All values in the table come from LDA calculations in GPAW 26.7.0, and they cover the ionisation energy, electron affinity and band gap of 11 films that contain selenium. Before these calculations, I relaxed the structures with PBEsol.

```
crystal          crystal structure                    film  ionisation energy (eV)  electron affinity (eV)  band gap (eV)
ZnSe(110)                        –  8 Å, Se at the surface                   5.919                    4.06          1.860
NaInSe2(11-20)                R-3m                   4.0 Å                   5.845                    3.65          2.198
GaAgSe2(110)                 I-42d                   4.2 Å                   6.197                    4.07          2.124
Cd3TeSe2(11-20)               P3m1                   8.8 Å                   5.722                    4.52          1.197
ZnCdSe2(11-20)                P3m1                   8.3 Å                   6.059                    4.36          1.703
TlHgSe(001)                      –  7 Å, Tl at the surface                   4.520                    4.11          0.409
CsHgSe(001)                      –  7 Å, Cs at the surface                   2.671                    1.70          0.967
Pb2TeSe(11-20)                R-3m                   4.4 Å                   4.844                    3.59          1.250
Ge2SnTe2Se(010)                 Cm                   6.3 Å                   4.808                    4.28          0.527
CdSe(110)              zinc blende                   6.5 Å                   5.821                    4.48          1.337
Pb2SeS(110)                 P4/mmm                   6.0 Å                   4.582                    3.33          1.256
```

NaInSe2(11-20) has the largest band gap in the table, at 2.198 eV, and TlHgSe(001) the smallest, at 0.409 eV. Broadly speaking, a crystal with a higher ionisation energy also has a larger band gap, but the pattern is not strict. Compare Cd3TeSe2(11-20) with Pb2SeS(110). The ionisation energy of Cd3TeSe2(11-20) is higher (5.722 eV against 4.582 eV), and still its band gap of 1.197 eV is smaller than that of Pb2SeS(110), which is 1.256 eV. Take Pb2TeSe(11-20) and Ge2SnTe2Se(010). Their ionisation energy is almost equal (4.844 eV against 4.808 eV), while their band gap differs clearly (1.250 eV against 0.527 eV).